## Crystals of two elements: shear modulus, bulk modulus and static permittivity

Using the unnamed code at the r2SCAN+D3(BJ)-ATM level, the shear modulus, bulk modulus and static permittivity were obtained for 8 crystals of two elements. They are listed below.

```
crystal,structure,shear modulus (GPa),bulk modulus (GPa),static relative permittivity
SiO2,rutile,229.1,316,10.39
Al2O3,R-3c,167.6,260,9.80
GeO2,rutile,149.9,256,12.67
AlP,wurtzite,50.0,93,9.54
V2O5,Pmmn,38.6,76,17.33
ZnCl2,R-3m,12.9,26,8.63
MgCl2,R-3m,13.3,23,5.15
CdCl2,R-3m,10.7,21,6.38
```

On the whole, the static permittivity is higher where the bulk modulus is higher. Compare Al2O3 with V2O5: the bulk modulus is 260 GPa and 76 GPa respectively, so Al2O3 has the higher bulk modulus, yet its static permittivity is lower (9.80 against 17.33). Crystals that contain chlorine (3 of them) have an average static permittivity of 6.72, and the others one of 11.95.